Table of calculated volume per atom and formation energy for crystals of three elements

The table below lists the volume per atom and formation energy of 17 crystals of three elements, calculated at the MACE-MPA-0 level with MACE 0.3.16. The column of mean atomic masses is derived from the formulas and is not a result of the calculations.

```
crystal,volume per atom (Å³),formation energy (eV/atom),mean atomic mass (u)
Au4SO (P-43m),20.872,-0.03,139.3
PdBiSe (P2_13),23.168,-0.39,131.5
Ta5NbC3 (Cm),13.943,-0.57,114.9
SnPb5S6 (C2/m),26.887,-0.52,112.3
PtRhSi (half-Heusler),15.073,-0.81,108.7
PdPt3Si4 (Pm),15.083,-0.66,100.5
TaNbSe5 (Pmm2),26.874,-0.38,95.5
AlWAs2 (P3m1),18.036,0.32,90.2
GaIn2As3 (C222_1),27.692,-0.27,87.4
AlCo4W (F-43m),11.645,-0.07,74.4
Cr6GaPb (Pm-3),13.466,0.31,73.6
ZnCd3O4 (P-6m2),15.168,-1.18,58.3
Al2CoRu (I4mm),12.669,-0.64,53.5
TaNb3O8 (Pmmm),12.192,-2.64,49.0
SrCaO4 (I422),13.089,-1.95,31.9
TiVB2 (P4/mmm),10.657,-0.40,30.1
Al2BN3 (Cm),8.947,-1.16,17.8
```

Across the table, the volume per atom generally follows the mean atomic mass: where the mean atomic mass is higher, the volume per atom is usually larger too. This trend does not hold for every pair, however. Of Ta5NbC3 and GaIn2As3, Ta5NbC3 has the higher mean atomic mass (114.9 u against 87.4 u), yet its volume per atom (13.943 Å³) is smaller than that of GaIn2As3 (27.692 Å³). The largest volume per atom in the table is found for GaIn2As3, at 27.692 Å³, and the smallest for Al2BN3, at 8.947 Å³.